For 12 elemental crystals, the volume per atom and density were calculated with LDA in VASP and are given in the table.

| crystal | structure | volume per atom (Å³) | density (g/cm³) |
|---|---|---|---|
| P | P6_3/mmc | 14.0 | 3.7 |
| As | C2/c | 19.1 | 6.5 |
| Mo | Pm-3m | 16.8 | 9.5 |
| Y | R-3m | 30.0 | 4.9 |
| Rh | hcp | 13.3 | 12.9 |
| Sb | hcp | 25.8 | 7.9 |
| Al | Pm-3n | 16.2 | 2.8 |
| Ni | Fddd | 10.1 | 9.6 |
| Li | P6_3/mmc | 18.6 | 0.6 |
| Sb | Cmmm | 28.1 | 7.2 |
| Tc | diamond | 20.1 | 8.0 |
| Ge | R-3m | 22.1 | 5.4 |

Y has the largest volume per atom of the table, 30.0 Å³, and Ni the smallest, 10.1 Å³. For these crystals, the volume per atom shows no clear dependence on the density. Mean atomic mass in u, divided by volume per atom in Å³ and multiplied by 1.6605, gives the density in g/cm³.